# Calculated ionisation energy, band gap and electron affinity of films that contain oxygen

Listed below are 6 films that contain oxygen, each with its ionisation energy, band gap and electron affinity as calculated with HSE06+D3(BJ) in the unnamed plane-wave code. Structural relaxation preceded these calculations and was done with PBEsol.

```
crystal,crystal structure,film,ionisation energy (eV),band gap (eV),electron affinity (eV)
Ag2O(111),Pn-3m,5.4 Å,5.828,1.6,4.19
BiVO4(100),P4/nbm,11.2 Å,7.793,2.8,4.99
Li2VAlO4(100),Pmmn,10.1 Å,4.385,3.0,1.40
Gd2O3(0001),P-3m1,5.8 Å,6.923,4.8,2.08
ZrTiO4(100),Pmn2_1,7.8 Å,8.404,5.5,2.89
SiO2(10-10),P3_121,10.0 Å,9.163,5.6,3.54
```

The band gap ranges from 1.6 eV for Ag2O(111) to 5.6 eV for SiO2(10-10). Crystals with a higher ionisation energy mostly have a larger band gap as well. For Ag2O(111), the ionisation energy of 5.828 eV exceeds the 4.385 eV of Li2VAlO4(100), yet its band gap is smaller, 1.6 eV against 3.0 eV, contrary to the trend.